For 12 crystals of space group C2 that contain lead, the formation energy and band gap were calculated with PBEsol using Quantum ESPRESSO, and the results are given below. The mean atomic mass requires no calculation beyond the formula itself.

```
crystal,formation energy (eV/atom),mean atomic mass (u),band gap (eV)
Cs2GePbO4,-1.5322,76.21,2.488
Si2Ge3PbN8,-0.2377,42.38,1.317
Si3Pb3N8,0.0049,58.42,0.000
Pb3As2O8,-1.3061,69.19,3.320
Rb2GePbO4,-1.5144,64.35,2.638
K2SnPbO3,-1.3657,64.59,1.163
Ge5Sn2Pb3,0.1888,122.22,0.000
K2GePbO4,-1.6029,52.75,2.812
Si2Ge5Sn2Pb,0.0971,86.39,0.000
K2Hg3Pb2S8,-0.3931,90.06,0.797
CrSiPb,0.3210,95.76,0.000
SiGe5Sn2Pb2,0.1466,104.31,0.000
```

Down one group, with everything else unchanged, the band gap falls throughout: K2GePbO4 2.812 eV, Rb2GePbO4 2.638 eV, Cs2GePbO4 2.488 eV. Where the formation energy is higher, the band gap is usually smaller. Pb3As2O8 has a higher formation energy than Cs2GePbO4 (-1.3061 eV/atom against -1.5322 eV/atom), yet its band gap is larger: 3.320 eV against 2.488 eV.